This table collects calculated band gaps for 8 crystals that contain aluminium. The calculations were carried out in SIESTA with LDA. The crystal structures had already been relaxed with PBEsol before these calculations were done. The mean atomic mass is fixed by the formula, so it is not one of the calculated results.

| crystal | mean atomic mass (u) | band gap (eV) |
|---|---|---|
| Al3NiPtRh (P4mm) | 72.94 | 0.000 |
| Al2Ni7Ge2 (P-6m2) | 55.46 | 0.000 |
| AlCoCu (Imma) | 49.82 | 0.000 |
| Ga3AlN4 (R-3m) | 36.52 | 1.071 |
| Al8CoNiPt2Ru4 (I4/mmm) | 70.50 | 0.000 |
| Al2BAs3 (P3m1) | 48.26 | 0.536 |
| AlInB2N4 (P3m1) | 27.43 | 0.145 |
| Al4C3 (R-3m) | 20.57 | 1.290 |

Broadly speaking, the mean atomic mass falls as the band gap rises, though there are some exceptions. One exception concerns Ga3AlN4 and AlInB2N4. The band gap is larger for Ga3AlN4 (1.071 eV) than for AlInB2N4 (0.145 eV), while the mean atomic mass of Ga3AlN4, at 36.52 u, is higher than that of AlInB2N4, at 27.43 u. If the table is split into the 3 crystals that contain nickel and the remainder, the mean band gap is 0.000 eV for the first group and 0.608 eV for the second.

With LDA, calculated band gaps tend to be smaller than the measured values. It should be remembered that these calculations cannot tell us whether every one of these crystals can be made. Some are known only on paper.